For 8 crystals that contain lead, the following table gives the effective hole mass, mean nearest-neighbour distance and minimum direct gap as calculated with PW91 in VASP 6.6.1. The mean atomic mass is fixed by the formula, so it is not a calculated result like the rest.

\begin{tabular}{lrrrr}
\hline
crystal & hole mass (mₑ) & mean atomic mass (u) & mean nearest-neighbour distance (Å) & minimum direct gap (eV) \\
\hline
SnPbB2O6 (R-3) & 1.892 & 44.4 & 1.576 & 3.7 \\
ZrTiPb2O6 (Amm2) & 0.598 & 64.9 & 2.038 & 2.2 \\
Y2TiPbO6 (R32) & 4.978 & 52.9 & 2.048 & 1.7 \\
TaPb2BiO6 (Fm-3m) & 0.335 & 90.0 & 2.232 & 1.0 \\
Cd2SnPb2Se5 (R3m) & 0.408 & 115.3 & 2.958 & 0.5 \\
PbSe (rock salt) & 0.125 & 143.1 & 3.103 & 0.4 \\
CdPb5Te6 (C2/m) & 0.179 & 159.5 & 3.199 & 0.9 \\
PbTe (rock salt) & 0.123 & 167.4 & 3.281 & 0.8 \\
\hline
\end{tabular}

Of all the crystals in the table, PbTe has the largest mean nearest-neighbour distance at 3.281 Å, while SnPbB2O6 has the smallest mean nearest-neighbour distance at 1.576 Å. If you sort the crystals by mean nearest-neighbour distance, the mean atomic mass generally climbs along with it, if not at every single step. Not every crystal fits, though. Y2TiPbO6 has a larger mean nearest-neighbour distance than ZrTiPb2O6 (2.048 Å against 2.038 Å), yet a lower mean atomic mass (52.9 u against 64.9 u).